Calculated surface energy and mean nearest-neighbour distance for films with (110) faces

The table lists surface energy and mean nearest-neighbour distance for 14 films with (110) faces, calculated at the PBEsol level with VASP.

```
crystal,crystal structure,film,surface energy (J/m²),mean nearest-neighbour distance (Å)
AgCl(110),rock salt,3.8 Å,0.31,2.533
NaLiO4(110),P2/m,10.2 Å,0.22,1.621
Al2CuIr(110),P4/mmm,4.2 Å,1.72,2.547
ZnCu3(110),Pmmm,4.2 Å,1.37,2.499
Sc2GaN3(110),I4/mmm,6.6 Å,1.14,2.122
Al7Cu(110),Pmmm,9.1 Å,0.97,2.709
MnAlNi2(110),Heusler,8.1 Å,2.02,2.426
FePd(110),P4/mmm,5.7 Å,2.18,2.591
K3Sb(110),Fm-3m,11.9 Å,0.25,3.507
InAs(110),zinc blende,12.9 Å,0.55,2.623
W2MoSi6(110),Fmmm,5.9 Å,2.76,2.423
Zn3Ni2Cu(110),P4/mmm,5.7 Å,1.72,2.446
ZrAlC2(110),P4/mmm,6.8 Å,1.29,2.165
ZrN(110),rock salt,6.4 Å,2.95,2.167
```

The surface energy ranges from 0.22 J/m² for NaLiO4(110) to 2.95 J/m² for ZrN(110). Knowing the surface energy of a crystal here says little about its mean nearest-neighbour distance.